Calculated effective hole mass and band gap for crystals that contain yttrium

This table covers 6 crystals that contain yttrium. It gives their effective hole mass and band gap, calculated with PBEsol+U. The program was SIESTA 5.4.2. The atomic positions and cells were relaxed with PBEsol before this step. The mean atomic mass is taken directly from the formula.

\begin{tabular}{lrrrr}
\hline
crystal & structure & mean atomic mass (u) & hole mass (mₑ) & band gap (eV) \\
\hline
Y2TiPbO6 & R32 & 52.9 & 3.8 & 1.5 \\
Y2TiGeO6 & R32 & 39.4 & 2.3 & 0.8 \\
Y2TiSnO6 & R32 & 44.0 & 2.3 & 1.0 \\
YTiAl2O6 & I-42m & 28.7 & 1.9 & 1.8 \\
YScAl2O6 & I-42m & 28.4 & 1.0 & 3.0 \\
LuYAl2O6 & I-42m & 41.4 & 1.0 & 3.7 \\
\hline
\end{tabular}

In most cases a larger band gap goes with a smaller effective hole mass. This is a tendency, not a law. Compare Y2TiPbO6 and Y2TiGeO6. The band gap of Y2TiPbO6 is larger: 1.5 eV against 0.8 eV. But its effective hole mass is larger: 3.8 mₑ against 2.3 mₑ. The mean effective hole mass is 1.3 mₑ for the 3 crystals that contain aluminium, and 2.8 mₑ for the rest.